I calculated the minimum direct gaps for 16 crystals of space group P4mm with PBE0@PBE, using GPAW, and put the results in the table below. Before these calculations, the structures had been relaxed with PBE+D3(BJ), which is another method. The mean atomic mass is taken from the formula, not from any of the calculations.

```
crystal    mean atomic mass (u)  minimum direct gap (eV)
ZnPb3O4                    93.9                      3.5
SnPbO2                     89.5                      3.0
CdPbO2                     87.9                      3.8
ZrPbBr2O2                  81.7                      4.8
ZrCdBr2O2                  65.9                      3.8
MgPbO2                     65.9                      3.8
CdSnO2                     65.8                      2.0
SrZrBr2O2                  61.8                      4.8
ZnCdSn2O4                  59.9                      2.4
SrSnO2                     59.6                      2.4
MgZnSn2O4                  48.9                      2.7
CaSnO2                     47.7                      2.9
MgSnO2                     43.8                      3.4
MgGeO2                     32.2                      3.5
MgGeO3                     29.0                      4.8
Mg3ZnO4                    25.3                      3.6
```

Comparing the mean atomic mass with the minimum direct gap across the table, there is no clear pattern. For the 7 crystals that contain tin, the mean minimum direct gap is 2.7 eV. For all the others it is 4.0 eV.

For MgSnO2 3.4 eV, CaSnO2 2.9 eV, SrSnO2 2.4 eV, where only one element is replaced by the next one down its group, the minimum direct gap decreases steadily. With 65.9 u and 65.8 u, ZrCdBr2O2 and CdSnO2 are almost level in mean atomic mass. Their minimum direct gap is another matter: 3.8 eV against 2.0 eV.